Calculated values (SevenNet-l3i5, SevenNet) of the maximum zone-centre phonon frequency without LO shift and volume per atom are tabulated for 12 crystals that contain carbon.

| crystal | structure | max. phonon at Γ, no LO shift (cm⁻¹) | volume per atom (Å³) |
|---|---|---|---|
| RuWCN | Pmm2 | 656 | 10.24 |
| TiTaWC3 | Imm2 | 654 | 10.69 |
| TaNbMoC3 | I4mm | 635 | 11.06 |
| Ta2Nb2CN3 | P-6m2 | 601 | 11.15 |
| TaNb2CN2 | Cm | 613 | 11.24 |
| Al4C3 | R-3m | 824 | 11.66 |
| Nb2BC | R-3m | 696 | 11.93 |
| HfMoC | P3m1 | 555 | 14.32 |
| Sc3AlC | Pm-3m | 397 | 18.37 |
| K2Ge2CS | P3m1 | 528 | 21.49 |
| Ca2Sc2As2C | P-6m2 | 496 | 23.05 |
| Ba2Sc2As2C | P-6m2 | 460 | 26.88 |

- Crystals with a higher maximum zone-centre phonon frequency without LO shift mostly have a smaller volume per atom.
- An exception is Al4C3: its maximum zone-centre phonon frequency without LO shift is higher than that of TiTaWC3 (824 cm⁻¹ against 654 cm⁻¹), yet its volume per atom is larger (11.66 Å³ against 10.69 Å³).
- An exception is also observed between Nb2BC and TaNbMoC3. With maximum zone-centre phonon frequency without LO shift values of 696 cm⁻¹ and 635 cm⁻¹, the higher maximum zone-centre phonon frequency without LO shift belongs to Nb2BC. However, the volume per atom of Nb2BC (11.93 Å³) is larger than that of TaNbMoC3 (11.06 Å³).
- Al4C3 has the highest maximum zone-centre phonon frequency without LO shift (824 cm⁻¹) and Sc3AlC the lowest maximum zone-centre phonon frequency without LO shift (397 cm⁻¹).